Here we compare 7 crystals that contain arsenic. For each, the table gives the band gap and effective electron mass. These were calculated with r2SCAN, using VASP 6.6.1. The crystal structures were relaxed beforehand with PBE.

| crystal | band gap (eV) | electron mass (mₑ) |
|---|---|---|
| NaLiAs2F12 (R-3m) | 5.654 | 1.1 |
| AlAsO3 (R3m) | 4.240 | 0.7 |
| Li3AsO4 (Pmn2_1) | 4.829 | 0.6 |
| LaScAs2O8 (I-4m2) | 3.910 | 0.6 |
| Al5AsP4 (R3m) | 1.644 | 0.3 |
| PbAs2S4 (Pnma) | 0.953 | 0.3 |
| AlGa2AsP2 (P3m1) | 1.523 | 0.1 |

The range of the band gap runs from 0.953 eV for PbAs2S4 to 5.654 eV for NaLiAs2F12. Crystals with a larger effective electron mass mostly have a larger band gap as well. This is a tendency, not a strict rule. One exception is AlAsO3 against Li3AsO4. AlAsO3 has the larger effective electron mass (0.7 mₑ against 0.6 mₑ). Yet its band gap is smaller: 4.240 eV against 4.829 eV. Split the table into two groups. The 3 crystals that contain oxygen average 4.326 eV in band gap. The rest average 2.443 eV.